## Table of maximum zone-centre phonon frequency without LO shift, elastic constant C44 and elastic constant C11 for crystals of space group P3m1

I calculated the maximum zone-centre phonon frequency without LO shift, elastic constant C44 and elastic constant C11 of 15 crystals of space group P3m1 with PBEsol, using the unnamed plane-wave code, and collect the results in the table below.

| crystal | max. phonon at Γ, no LO shift (cm⁻¹) | C44 (GPa) | C11 (GPa) |
|---|---|---|---|
| GaCuAg | 209 | 24.76 | 151.0 |
| Ge3TeSeS | 227 | 33.96 | 115.2 |
| Hg6TeSeS4 | 271 | 11.44 | 73.4 |
| Zn4TeSe2S | 315 | 22.61 | 101.0 |
| Zn3TeSeS | 322 | 23.32 | 100.8 |
| Mg3TeSeS | 365 | 10.92 | 65.6 |
| Al2CuRh | 372 | 39.85 | 205.3 |
| Si2Ge3Sn | 389 | 39.81 | 127.4 |
| Al3GaIn2P6 | 451 | 32.74 | 135.5 |
| Al6AsP5 | 472 | 39.34 | 152.8 |
| TiNbMo2N4 | 627 | 232.15 | 576.0 |
| TaNb4CN4 | 685 | 198.88 | 577.7 |
| HfNbV2N4 | 690 | 149.79 | 574.3 |
| AlMoN2 | 732 | 60.02 | 304.7 |
| AlGaInN3 | 755 | 67.11 | 295.9 |

In this set, the elastic constant C44 is highest for TiNbMo2N4 and lowest for Mg3TeSeS, at 232.15 GPa and 10.92 GPa respectively. The elastic constant C11 and the elastic constant C44 broadly go together in this table. A higher elastic constant C11 usually comes with a higher elastic constant C44. An exception is GaCuAg: its elastic constant C11 of 151.0 GPa is higher than that of Ge3TeSeS (115.2 GPa), but its elastic constant C44 is lower, 24.76 GPa compared with 33.96 GPa. The mean elastic constant C44 is 193.61 GPa among the 3 crystals that contain niobium and 33.82 GPa among those that do not.